The table below lists the density of states near the Fermi level, surface energy and mean nearest-neighbour distance of 10 films with (010) faces that contain tellurium, all calculated with PBEsol in VASP 6.6.1.

| crystal | crystal structure | film | DOS within 0.2 eV of the Fermi level (states/eV per atom) | surface energy (J/m²) | mean nearest-neighbour distance (Å) |
|---|---|---|---|---|---|
| Pt2TeS(010) | P2_1/m | 7.5 Å | 0.43 | 1.029 | 2.367 |
| Ni3Te2(010) | P2_1/m | 5.6 Å | 0.86 | 0.967 | 2.395 |
| Pt3TeSe4S(010) | Cm | 5.7 Å | 0.45 | 0.950 | 2.417 |
| Pt6Te5S(010) | Cm | 17.5 Å | 0.44 | 1.041 | 2.482 |
| PdPtTe2(010) | P2_1/m | 4.0 Å | 0.33 | 0.676 | 2.502 |
| CuAuTe(010) | Cmcm | 4.4 Å | 0.33 | 0.261 | 2.542 |
| AgIrTe4(010) | P2_1/c | 9.9 Å | 0.33 | 0.492 | 2.643 |
| Ag2Te(010) | P2_1/c | 8.8 Å | 0.10 | 0.330 | 2.723 |
| ZrTe(010) | Pnma | 7.5 Å | 0.67 | 1.090 | 2.802 |
| BiSb3Te6(010) | Cm | 6.4 Å | 0.40 | 0.406 | 2.847 |

Among these crystals, Ni3Te2(010) has the highest density of states near the Fermi level, 0.86 states/eV per atom, and Ag2Te(010) the lowest density of states near the Fermi level, 0.10 states/eV per atom. There is a general tendency for the surface energy to be higher where the density of states near the Fermi level is higher. Compared with Pt6Te5S(010), Ni3Te2(010) has a higher density of states near the Fermi level (0.86 states/eV per atom vs. 0.44 states/eV per atom) and still a lower surface energy (0.967 J/m² vs. 1.041 J/m²), contrary to the trend.